Calculations with PBEsol in the unnamed plane-wave code gave the distance to the site's neighbours and change in volume per atom shown here. The set covers 11 point defects in crystals that contain antimony.

```
crystal	crystal structure	defect	mean distance to neighbours (Å)	change in volume (%)
In5Sb2P3	R3m	16.7% Si	2.540	-2.0
GaIn4Sb3As2	Cm	Zn-doped, cell of 30 atoms	2.573	-1.8
Mg2InSbN4	Pmn2_1	Ge-doped, cell of 32 atoms	1.881	-1.6
AlIn2Sb2As	P3m1	5.56% Si	2.612	-0.6
GaSb	zinc blende	Ir-doped, cell of 32 atoms	2.531	-0.5
Al6SbAs5	P3m1	Hg-doped, cell of 48 atoms	2.597	0.6
AlGa2InSb4	Pmm2	Hg-doped, −1.6% biaxial strain in the (001) plane, cell of 32 atoms	2.747	0.8
In7SbAs6	I-4m2	7.14% Sn	2.748	1.0
Ge2BiSb3Te8	P1	Pb-doped, cell of 28 atoms	3.171	1.0
Ga3Sb2P	Imm2	11.1% Te	2.702	1.9
GaIn4Sb5	R3m	20% Te	2.913	3.7
```

The distance to the site's neighbours spans from 1.881 Å for Ge-doped Mg2InSbN4 to 3.171 Å for Pb-doped Ge2BiSb3Te8. In most cases, where the distance to the site's neighbours is larger, the change in volume per atom is larger. Not all pairs follow the trend. In5Sb2P3 with 16.7% Si has a larger distance to the site's neighbours than Ge-doped Mg2InSbN4 (2.540 Å vs. 1.881 Å). Its change in volume per atom is smaller, though: -2.0 % vs. -1.6 %. Likewise, Zn-doped GaIn4Sb3As2 does not follow the tendency when set against Ir-doped GaSb. Its distance to the site's neighbours is 2.573 Å, while Ir-doped GaSb has 2.531 Å. So Zn-doped GaIn4Sb3As2 has the larger distance to the site's neighbours. Its change in volume per atom of -1.8 % is still smaller than the -0.5 % of Ir-doped GaSb.